# Computed values for films that contain selenium: ionisation energy, minimum direct gap and electron affinity

These are my r2SCAN+rVV10 results from VASP for 9 films that contain selenium, listing the ionisation energy, minimum direct gap and electron affinity of each. I took the crystal structures from an earlier relaxation with r2SCAN and did not relax them again.

```
crystal         crystal structure                    film  ionisation energy (eV)  minimum direct gap (eV)  electron affinity (eV)
MgSe(11-20)                     –  8 Å, Se at the surface                   6.602                    3.474                    3.13
CdSe(110)             zinc blende                  10.8 Å                   5.957                    1.603                    4.35
Mg2SeS(110)                P4/mmm                  10.6 Å                   5.773                    3.058                    2.71
HgSe(110)             zinc blende                   8.7 Å                   5.548                    0.811                    4.74
Ca3SeS2(11-20)              P-6m2                   4.0 Å                   5.492                    3.204                    2.29
Bi2SeO2(101)               I4/mmm                   7.4 Å                   4.992                    2.207                    2.81
GeSnSeS(11-20)                R3m                   8.0 Å                   4.940                    1.303                    3.88
Sn4PbSe5(100)              I4/mmm                   4.2 Å                   4.921                    1.562                    3.54
SnPb2Se3(100)              I4/mmm                   8.6 Å                   4.743                    1.131                    3.68
```

I see a tendency for a larger minimum direct gap to come with a smaller electron affinity, with a few entries that don't follow it. I'd point to MgSe(11-20) and Mg2SeS(110) as one exception. The minimum direct gap is 3.474 eV for MgSe(11-20) and 3.058 eV for Mg2SeS(110), while the electron affinity is 3.13 eV for MgSe(11-20) and 2.71 eV for Mg2SeS(110), so the electron affinity of MgSe(11-20) is larger despite its larger minimum direct gap. MgSe(11-20) has the largest minimum direct gap in the table at 3.474 eV, and HgSe(110) has the smallest minimum direct gap at 0.811 eV.